## Crystals of space group R3 and their band gap and formation energy

Below you will find 7 crystals of space group R3. Their band gap and formation energy were computed with PBE in GPAW. Unlike the other columns, the mean atomic mass is taken from the formula and not from the calculations.

| crystal | band gap (eV) | formation energy (eV/atom) | mean atomic mass (u) |
|---|---|---|---|
| CuAuSn2 | 0.0 | -0.11 | 124.48 |
| TaSi5C6 | 0.0 | -0.02 | 32.79 |
| Pd4Se5S3 | 0.0 | -0.22 | 76.39 |
| La5YO9 | 3.9 | -3.40 | 61.83 |
| PdPt3Bi7Sb | 0.0 | -0.25 | 189.69 |
| Cu5AuCl6 | 0.3 | -0.32 | 60.62 |
| LaRu2SbO6 | 0.0 | -1.48 | 55.88 |

The highest formation energy in the table belongs to TaSi5C6 (-0.02 eV/atom). The lowest formation energy belongs to La5YO9 (-3.40 eV/atom). If you compare pairs of crystals, the one with the larger band gap mostly has the lower formation energy. An example that breaks the pattern: Cu5AuCl6 (band gap 0.3 eV, formation energy -0.32 eV/atom) and LaRu2SbO6 (band gap 0.0 eV, formation energy -1.48 eV/atom). Although the band gap of Cu5AuCl6 is larger, its formation energy is higher.